Calculated values of change in volume per atom, maximum gap near the Fermi level and distance to the site's neighbours for point defects in crystals that contain phosphorus

For 9 point defects in crystals that contain phosphorus, the change in volume per atom, maximum gap near the Fermi level and distance to the site's neighbours were calculated with PBEsol, using VASP. The results are collected in the following table.

```
crystal	crystal structure	defect	change in volume (%)	max. gap near the Fermi level (eV)	mean distance to neighbours (Å)
AlP	wurtzite	Sb-doped, cell of 36 atoms	2.010	1.64	2.58
GaAlP2	R3m	C-doped, cell of 28 atoms	-3.531	1.38	2.01
Ga3As2P	P3m1	Ge-doped, cell of 36 atoms	0.694	0.62	2.42
Al3As2P	P3m1	S-doped, cell of 24 atoms	-0.388	0.98	2.46
B6AsP5	Cm	C-doped, cell of 36 atoms	-2.724	0.98	1.70
Al3Ga2P4N	Cm	Cd-doped, cell of 30 atoms	1.160	0.79	2.47
AlGaAsP	Pmm2	Cd-doped, cell of 32 atoms	1.068	1.00	2.54
Na4HgP2	R-3m	Se-doped, cell of 28 atoms	-0.260	0.74	2.54
AlGa5P6	P3m1	Cd-doped, cell of 36 atoms	1.012	1.15	2.50
```

The change in volume per atom and the distance to the site's neighbours went largely together: a larger change in volume per atom usually came with a larger distance to the site's neighbours. This did not hold for Cd-doped Al3Ga2P4N and Se-doped Na4HgP2. The change in volume per atom of Cd-doped Al3Ga2P4N was larger (1.160 % against -0.260 %), while its distance to the site's neighbours was smaller (2.47 Å against 2.54 Å).